### Calculated band gap and formation energy for crystals that contain fluorine

The values in the following table are the band gap and formation energy of 10 crystals that contain fluorine. I obtained them from r2SCAN calculations carried out in VASP. Mean atomic masses are taken from the formula of each crystal. They are not calculated results.

```
crystal    structure  mean atomic mass (u)  band gap (eV)  formation energy (eV/atom)
TlSbF8          Amm2                 47.81           1.86                     -2.2398
KCdGeO3F       P-6m2                 41.59           1.51                     -1.6140
Mg4Cl5F3       P-43m                 27.62           4.29                     -2.3032
CsIn2MoF6      Fm-3m                 57.25           0.29                     -2.2389
Ba6NO3F2        C2/m                 77.00           0.00                     -2.5634
HfF2          I4/mmm                 72.16           0.00                     -2.4253
SbF3           Fm-3m                 44.69           4.07                     -2.0754
RbCoF3        P4/mmm                 40.28           0.00                     -2.5388
Zn2PF          P-6m2                 45.18           0.00                     -1.0173
K2PbClF6       Fm-3m                 43.48           0.00                     -2.0560
```

Of the crystals listed, Zn2PF has the highest formation energy, -1.0173 eV/atom, and Ba6NO3F2 the lowest, -2.5634 eV/atom. The mean atomic mass does not follow the formation energy in any clear way here.